HSEsol calculations in the unnamed plane-wave code supplied the change in volume per atom, distance to the site's neighbours and gap between filled and empty levels of the 10 point defects in crystals that contain oxygen in the following table.

```
crystal     crystal structure                      defect  change in volume (%)  mean distance to neighbours (Å)  gap between filled and empty levels (eV)
WO3                    P4/nmm   V-doped, cell of 32 atoms                -0.796                            1.813                                     0.000
Ta2O5                    Cmmm                       10% H                -0.269                            1.897                                     0.065
ZrO2                   P2_1/c  Sb-doped, cell of 48 atoms                 0.580                            2.185                                     1.140
KNbO3                    Amm2   N-doped, cell of 40 atoms                 0.693                            2.034                                     1.694
BiFeO3                    R3c  Ag-doped, cell of 40 atoms                 1.449                            2.124                                     1.830
SiO2                     Ibam   H-doped, cell of 54 atoms                 3.779                            1.796                                     2.657
YVO4                   I4_1/a   S-doped, cell of 24 atoms                 4.667                            2.130                                     2.841
KZn2BBr2O3                R32  Cd-doped, cell of 63 atoms                 1.026                            2.146                                     5.052
LiNbO3                    R-3  Ta-doped, cell of 40 atoms                 0.113                            1.985                                     5.618
Y2Si2O7                  C2/m                    16.7% Sc                -2.309                            2.111                                     6.617
```

The change in volume per atom ranges from -2.309 % for Y2Si2O7 with 16.7% Sc to 4.667 % for S-doped YVO4. No clear relation between the distance to the site's neighbours and the change in volume per atom appears in this table. With nearly equal distance to the site's neighbours, 2.124 Å for Ag-doped BiFeO3 and 2.130 Å for S-doped YVO4, the two crystals differ clearly in change in volume per atom: 1.449 % against 4.667 %.